For 20 crystals that contain tungsten, the table gives the Fermi velocity and density of states near the Fermi level as LDA (VWN) calculations in FLEUR yield them. All calculations start from structures that PBE had already relaxed. Unlike the other columns, the mean atomic mass needs no calculation, since the formula fixes it.

```
crystal  structure  mean Fermi velocity (×10⁵ m/s)  DOS within 0.2 eV of the Fermi level (states/eV per atom)  mean atomic mass (u)
TiAlWMo      F-43m                           2.404                                                      1.072                 88.66
HfWN2        P-6m2                           2.717                                                      0.179                 97.59
HfPdWSi       Pmmm                           3.415                                                      0.562                124.21
TiW         P4/mmm                           3.635                                                      1.336                115.85
WMoSiN        Pmm2                           3.676                                                      0.424                 80.47
TiW           Cmmm                           4.001                                                      1.416                115.85
RuW2         P-3m1                           4.061                                                      1.299                156.25
WGe2        I4/mmm                           4.617                                                      0.316                109.70
WSi2      fluorite                           4.796                                                      0.758                 80.00
NbW           R-3m                           4.799                                                      1.206                138.37
RuW         P4/mmm                           6.021                                                      0.991                142.45
ZrWN2         R-3m                           6.059                                                      0.473                 75.77
AlW        WC type                           6.276                                                      0.621                105.41
HfWCN          R3m                           6.284                                                      0.318                 97.09
WMoN2        P-3m1                           7.215                                                      0.455                 76.95
TaW2         P-3m1                           7.396                                                      0.445                182.88
NbW           Cmmm                           7.425                                                      0.625                138.37
WMo           Cmmm                           7.614                                                      0.547                139.90
WN       NiAs type                           8.007                                                      0.403                 98.92
NbW      CsCl type                           8.087                                                      0.597                138.37
```

Of all entries, NbW (CsCl type) shows the highest Fermi velocity (8.087 ×10⁵ m/s), while TiAlWMo shows the lowest (2.404 ×10⁵ m/s). Across the table, the density of states near the Fermi level and the Fermi velocity appear unrelated. Of the crystals in the table, 3 contain titanium. Their mean Fermi velocity is 3.347 ×10⁵ m/s, against 5.792 ×10⁵ m/s for the remainder.